For each of 12 crystals that contain lead, the table lists the effective hole mass and effective electron mass. These are computed values, obtained with PBEsol as implemented in VASP 6.6.1.

```json
[
  {"crystal": "Ti2SnPb3O9", "structure": "Cmm2", "hole mass (mₑ)": 0.548, "electron mass (mₑ)": 0.78},
  {"crystal": "CsPbBrCl2", "structure": "Pmn2_1", "hole mass (mₑ)": 1.691, "electron mass (mₑ)": 0.72},
  {"crystal": "MgZr2PbO6", "structure": "R3m", "hole mass (mₑ)": 1.754, "electron mass (mₑ)": 0.63},
  {"crystal": "Si5PbN8", "structure": "I-4", "hole mass (mₑ)": 1.226, "electron mass (mₑ)": 0.51},
  {"crystal": "BaTaAlPbO6", "structure": "F-43m", "hole mass (mₑ)": 0.850, "electron mass (mₑ)": 0.42},
  {"crystal": "CdPbTeS", "structure": "P3m1", "hole mass (mₑ)": 0.391, "electron mass (mₑ)": 0.37},
  {"crystal": "Sr2ZrPbO6", "structure": "Amm2", "hole mass (mₑ)": 1.082, "electron mass (mₑ)": 0.27},
  {"crystal": "Pb3SeS2", "structure": "P31m", "hole mass (mₑ)": 0.237, "electron mass (mₑ)": 0.27},
  {"crystal": "Si2SnPbO8", "structure": "Cmmm", "hole mass (mₑ)": 1.425, "electron mass (mₑ)": 0.21},
  {"crystal": "CsNaPb2Br6", "structure": "P4/mmm", "hole mass (mₑ)": 0.144, "electron mass (mₑ)": 0.21},
  {"crystal": "Cs2Pb2Br5Cl", "structure": "I4/mmm", "hole mass (mₑ)": 0.141, "electron mass (mₑ)": 0.19},
  {"crystal": "Ca3PbTe4", "structure": "Pm-3m", "hole mass (mₑ)": 0.139, "electron mass (mₑ)": 0.13}
]
```

The largest effective electron mass in the table belongs to Ti2SnPb3O9, at 0.78 mₑ. The smallest belongs to Ca3PbTe4, at 0.13 mₑ. In most cases, the crystals with a larger effective electron mass are also those with a larger effective hole mass. One exception is Ti2SnPb3O9. Its effective electron mass is larger than that of Si2SnPbO8 (0.78 mₑ against 0.21 mₑ), and still its effective hole mass, at 0.548 mₑ, is smaller than that of Si2SnPbO8, at 1.425 mₑ. These calculations say nothing about whether all of the crystals can be made, and several of them exist only on paper.